Crystals that contain potassium and their computed formation energy and volume per atom

I calculated the formation energy and volume per atom of 16 crystals that contain potassium with SevenNet-0, using SevenNet, and put the results in the table below.

```
crystal,structure,formation energy (eV/atom),volume per atom (Å³)
KHf2TiO6,Amm2,-2.94,13.93
KLiTa2O6,Amm2,-2.67,12.88
K3TaNb2O9,P4mm,-2.55,13.48
KZnF3,cubic perovskite,-2.55,14.04
K2La2Si3CO12,Pm,-2.49,16.06
K2La2ZrSn3O12,I4mm,-2.41,14.04
KNa2Ti2AgO6,C2,-2.22,14.38
KTlF4,I4/mcm,-2.16,16.55
K2ZrZnO4,F-43m,-1.99,22.64
KCdGeO3F,P-6m2,-1.49,17.81
KSnI2Br,P4/mmm,-1.08,45.11
KAg2AsO4,I-42m,-1.05,16.26
KSnI3,cubic perovskite,-0.99,48.16
K5NaS3,P-62m,-0.95,33.92
KVCuN2,P-4m2,-0.27,15.25
KAuC2N2,R-3,-0.18,24.30
```

Of all the entries, KSnI3 comes out with the largest volume per atom (48.16 Å³), while the smallest volume per atom belongs to KLiTa2O6 (12.88 Å³). I see a tendency for a higher formation energy to come with a larger volume per atom, with a few entries that don't follow it. One case that doesn't fit is KVCuN2 compared with K2ZrZnO4. The formation energy of KVCuN2 is -0.27 eV/atom and that of K2ZrZnO4 is -1.99 eV/atom, but the volume per atom of KVCuN2 (15.25 Å³) is smaller than the 22.64 Å³ of K2ZrZnO4. I get a mean volume per atom of 35.77 Å³ for the 3 crystals that contain tin and 17.81 Å³ for all others.